### Crystals of space group I-42d that contain tellurium: calculated density, lattice parameter c and mean nearest-neighbour distance

The following table gives calculated values for the density, lattice parameter c and mean nearest-neighbour distance of 8 crystals of space group I-42d that contain tellurium. The calculations were carried out in UPET with PET-MAD-S 1.6+D3(BJ). Only the mean atomic mass is not a calculated quantity here, as it follows from the formula.

| crystal | density (g/cm³) | c (Å) | mean nearest-neighbour distance (Å) | mean atomic mass (u) |
|---|---|---|---|---|
| NaGaTe2 | 4.399 | 10.34 | 2.7313 | 87 |
| LiGaTe2 | 4.724 | 11.78 | 2.6455 | 83 |
| MgCdTe2 | 4.823 | 12.92 | 2.7861 | 98 |
| AlAgTe2 | 5.376 | 11.98 | 2.6584 | 98 |
| ZnCdTe2 | 5.787 | 12.44 | 2.6808 | 108 |
| AgInTe2 | 5.938 | 12.67 | 2.7838 | 119 |
| GaAgTe2 | 5.950 | 12.03 | 2.6660 | 108 |
| GaCuTe2 | 5.994 | 11.95 | 2.5752 | 97 |

The lattice parameter c ranges from 10.34 Å for NaGaTe2 to 12.92 Å for MgCdTe2. There is a general tendency for the lattice parameter c to be larger where the mean atomic mass is higher. The tendency does not hold for every pair. Compare ZnCdTe2 and MgCdTe2: ZnCdTe2 has the higher mean atomic mass (108 u against 98 u), while its lattice parameter c is smaller (12.44 Å against 12.92 Å).